## Calculated values for crystals of three elements: band gaps

Here we turn to 10 crystals of three elements. Their band gaps, as listed in the table, come from calculations with r2SCAN performed in VASP. Before these calculations, all structures were relaxed with PBE. As for the mean atomic mass, it follows from the formula alone and is not a product of the calculations.

| crystal | structure | mean atomic mass (u) | band gap (eV) |
|---|---|---|---|
| La3ScO6 | R3 | 56 | 4.53 |
| Al3InO6 | R-3 | 29 | 4.24 |
| CsPbI3 | cubic perovskite | 144 | 1.80 |
| InAlN2 | Pmn2_1 | 42 | 1.38 |
| Ga5As3P2 | R3m | 64 | 1.05 |
| InPt6Bi | P4/mmm | 187 | 0.00 |
| CaFeO2 | P4/mmm | 32 | 0.00 |
| Al2PN | R-3m | 25 | 0.00 |
| NiCu2Ag | P2/m | 73 | 0.00 |
| MnNi2Sb | Heusler | 74 | 0.00 |

Of the crystals listed, 3 contain oxygen. Their mean band gap is 2.92 eV, against 0.60 eV for the remainder. No clear relation between mean atomic mass and band gap emerges from this table.